### Computed minimum direct gap and electron affinity for films that contain antimony

For 19 films that contain antimony, we calculated the minimum direct gap and electron affinity with r2SCAN, using the unnamed plane-wave code. The results are collected in the table below. Prior to these calculations, the structures were relaxed with PBEsol.

```
crystal	crystal structure	film	minimum direct gap (eV)	electron affinity (eV)
SrZn2Sb2(11-20)	P-3m1	4.5 Å	1.77	2.914
SrCaCd4Sb4(010)	C2/m	4.7 Å	1.66	3.133
Ga3SbAsP(11-20)	P3m1	4.1 Å	1.93	3.656
Al3SbAsP(010)	Cm	4.1 Å	2.26	3.693
GaInSb2(11-20)	P3m1	4.5 Å	1.49	3.748
GeSnSb2Te5(010)	Cm	6.1 Å	0.62	3.767
AlGaIn2Sb4(11-20)	P3m1	11.2 Å	1.20	3.806
GaInSbAs(11-20)	P3m1	10.7 Å	1.14	3.869
ScGe2SbTe5(010)	Cm	11.9 Å	0.92	3.895
In2SbAs(11-20)	R3m	8.9 Å	1.05	3.900
Ge2BiSbTe5(010)	Cm	12.1 Å	0.58	4.043
Al3Ga2Sb5(100)	C2	19.4 Å	0.68	4.067
Al3Ga2SbAs4(11-20)	R3m	8.1 Å	1.54	4.123
Ga4SbAsP2(11-20)	R3m	10.0 Å	1.14	4.210
PaSbP(100)	–	9 Å, P at the surface	0.24	4.242
PaSb2(100)	–	9 Å, Sb at the surface	0.19	4.250
Al2GaBSb2As2(010)	Cm	10.0 Å	1.04	4.380
Ga2SbAs(11-20)	R3m	6.3 Å	0.56	4.710
AlInSbP(11-20)	R3m	6.3 Å	0.29	4.868
```

Crystals with a larger minimum direct gap tend to have a smaller electron affinity, although the trend is not strict. Al3Ga2SbAs4(11-20) runs against this trend. Its minimum direct gap is larger than that of GeSnSb2Te5(010) (1.54 eV against 0.62 eV), yet its electron affinity is larger (4.123 eV against 3.767 eV). The values of the electron affinity span a range between SrZn2Sb2(11-20), at 2.914 eV, and AlInSbP(11-20), at 4.868 eV.